### Calculated band gaps for crystals of space group R32

This table collects calculated band gaps for 7 crystals of space group R32. The method throughout is LDA, and the program is ABINIT 10.8.3. Before these calculations, the structures had been relaxed with another method, PBEsol. The mean atomic mass needs no calculation of this kind, since it is fixed by the formula of each crystal.

| crystal | mean atomic mass (u) | band gap (eV) |
|---|---|---|
| KBe2BO3F2 | 17 | 5.95 |
| ScInO3 | 42 | 2.83 |
| GaInO3 | 47 | 1.61 |
| ZnSnO3 | 46 | 1.13 |
| Ta3Nb3Al2 | 109 | 0.00 |
| Nb3Al2W3 | 111 | 0.00 |
| Nb3Al2Mo3 | 78 | 0.00 |

As a rule, crystals with a larger band gap have a lower mean atomic mass, though the tendency is not strict. GaInO3 and ZnSnO3 show an exception. The band gap is larger for GaInO3 (1.61 eV, against 1.13 eV for ZnSnO3), yet the mean atomic mass of GaInO3 is higher: 47 u against 46 u. Of the crystals listed, 3 contain niobium. Their mean band gap is 0.00 eV, while that of the others is 2.88 eV.

Measured band gaps are usually larger than those calculated with LDA.